The data cover 16 crystals of three elements. Their volume per atom and formation energy were computed in UPET 0.3.1 at the PET-OMAD-S level. No calculation was needed for the mean atomic mass. The formula determines it.

```
crystal,structure,mean atomic mass (u),volume per atom (Å³),formation energy (eV/atom)
W4SiGe5,Imm2,113,19.89,0.84
B3Bi3N8,P-6,55,11.49,0.50
TaPC2,R3m,59,11.50,0.26
CaLiY6,P-6m2,73,30.63,0.15
Ga2AuBi3,P6/mmm,161,24.88,0.07
AgAuSn8,P2/c,125,24.81,-0.06
Cu3SbSe4,I-42m,79,22.12,-0.16
Mg4AgAs3,P-6m2,54,21.87,-0.21
CsCd4As3,R-3m,101,27.36,-0.22
GaInN2,Pmc2_1,53,13.33,-0.29
CdPb4Se5,I-4m2,134,36.18,-0.33
In2HgSe4,I-4,107,28.23,-0.44
Ta3As2P,Cmcm,121,16.56,-0.62
ScTaB2,Pmn2_1,62,11.80,-0.71
Ti2SnC,P6_3/mmc,57,14.53,-0.83
ZrNb2N3,P-62m,53,10.84,-1.54
```

The volume per atom ranges from 10.84 Å³ for ZrNb2N3 to 36.18 Å³ for CdPb4Se5. The mean atomic mass and the volume per atom tend to rise together. Where the mean atomic mass is higher, the volume per atom is mostly larger too. Ta3As2P and CaLiY6 form an exception. The mean atomic mass of Ta3As2P is 121 u, against 73 u for CaLiY6. The volume per atom of Ta3As2P is 16.56 Å³, which is smaller than the 30.63 Å³ of CaLiY6. Among the crystals, 3 contain nitrogen. Their mean volume per atom is 11.89 Å³, against 22.34 Å³ for the rest. Mg4AgAs3 and ZrNb2N3 agree closely in mean atomic mass, with 54 u and 53 u. They differ clearly in volume per atom, with 21.87 Å³ and 10.84 Å³.